The table gives density of states near the Fermi level, lattice parameter c and shear modulus of 6 crystals of space group Pmn2_1 that contain silicon. These are calculated values, obtained with PBEsol in the unnamed plane-wave code.

| crystal | DOS within 0.2 eV of the Fermi level (states/eV per atom) | c (Å) | shear modulus (GPa) |
|---|---|---|---|
| HfPtSi2 | 0.289 | 5.241 | 51.3 |
| PdPtSiGe | 0.256 | 6.050 | 63.4 |
| TiPtSiGe | 0.381 | 6.231 | 66.8 |
| NiPtSiGe | 0.267 | 5.873 | 71.6 |
| CoPtSiGe | 0.215 | 5.972 | 88.0 |
| ZrTiSi2 | 0.291 | 5.138 | 101.9 |

TiPtSiGe has the highest density of states near the Fermi level in the table, at 0.381 states/eV per atom. CoPtSiGe has the lowest, at 0.215 states/eV per atom. The density of states near the Fermi level does not follow the lattice parameter c in any clear way in this set.